For 7 crystals that contain indium, we calculated the elastic constant C33, density and volume per atom using SG4 as implemented in VASP, and the results are collected here.

| crystal | structure | C33 (GPa) | density (g/cm³) | volume per atom (Å³) |
|---|---|---|---|---|
| Ga2In5N7 | R3m | 282.04 | 6.740 | 14.283 |
| InO | I4/mmm | 167.41 | 5.962 | 18.217 |
| Ga2In5As7 | R3m | 111.09 | 5.529 | 26.559 |
| InCu2BSe4 | I-4 | 107.20 | 5.875 | 20.087 |
| InCdAsTe | R3m | 84.92 | 5.753 | 31.010 |
| Ga2In5Sb7 | R3m | 80.66 | 5.661 | 32.809 |
| In4GeSb2Te | I-42m | 60.22 | 5.620 | 33.355 |

The elastic constant C33 ranges from 60.22 GPa for In4GeSb2Te to 282.04 GPa for Ga2In5N7. As a general tendency, the volume per atom is smaller in crystals whose elastic constant C33 is higher. The trend does not hold for Ga2In5As7 and InCu2BSe4. Although Ga2In5As7 has the higher elastic constant C33 (111.09 GPa versus 107.20 GPa), its volume per atom of 26.559 Å³ is larger than the 20.087 Å³ of InCu2BSe4.